We look at 18 cadmium-doped crystals in this table. The columns hold the maximum gap near the Fermi level and maximum atomic spin moment. Every value was calculated with VASP using HSE06. The structures used here were not relaxed with the same method. They had been relaxed with r2SCAN first.

\begin{tabular}{lrrrr}
\hline
crystal & crystal structure & defect & max. gap near the Fermi level (eV) & max. spin moment of an atom (μB) \\
\hline
MgMnCr4Se8 & F-43m & Cd-doped, cell of 28 atoms & 0.727 & 4.431 \\
In4SeS5 & C2 & Cd-doped, cell of 40 atoms & 0.834 & 0.199 \\
BaCu2O2 & I4\_1/amd & Cd-doped, cell of 30 atoms & 1.338 & 0.177 \\
AlS & – & Cd-doped, sheet, cell of 36 atoms & 1.517 & 0.116 \\
Ga2Se3 & Cc & Cd-doped, cell of 50 atoms & 1.579 & 0.324 \\
Y3InN4 & R-3m & Cd-doped, cell of 32 atoms & 1.725 & 0.135 \\
Al2GaInS6 & R3 & Cd-doped, cell of 30 atoms & 2.123 & 0.102 \\
AlCuO2 & R-3m & Cd-doped, cell of 28 atoms & 2.493 & 0.181 \\
ZnAlInO4 & Imma & Cd-doped, cell of 28 atoms & 2.822 & 0.129 \\
AlGa2InO6 & R3 & Cd-doped, cell of 40 atoms & 3.309 & 0.144 \\
In2Si2O7 & Fd-3m & Cd-doped, cell of 44 atoms & 3.374 & 0.134 \\
ScAl2GaN4 & Pm & Cd-doped, cell of 32 atoms & 3.414 & 0.218 \\
Sr3AlO4F & I4/mcm & Cd-doped, cell of 36 atoms & 4.027 & 0.236 \\
Si3N4 & P6\_3/m & Cd-doped, cell of 42 atoms & 4.136 & 0.522 \\
HfO2 & P2\_1/c & Cd-doped, cell of 24 atoms & 4.330 & 0.526 \\
BaAl2O4 & P6\_322 & Cd-doped, cell of 42 atoms & 4.414 & 0.204 \\
GaInF6 & R-3 & Cd-doped, cell of 32 atoms & 5.831 & 0.154 \\
YAlO3 & Pnma & Cd-doped, cell of 40 atoms & 6.013 & 0.193 \\
\hline
\end{tabular}

Which crystal has the largest maximum atomic spin moment? It is Cd-doped MgMnCr4Se8, at 4.431 μB. The smallest belongs to Cd-doped Al2GaInS6, at 0.102 μB. Look at the maximum gap near the Fermi level and maximum atomic spin moment columns side by side. No clear trend appears in this set. The mean maximum atomic spin moment is 1.651 μB for the 3 crystals that contain selenium. It is 0.211 μB for the others in the table.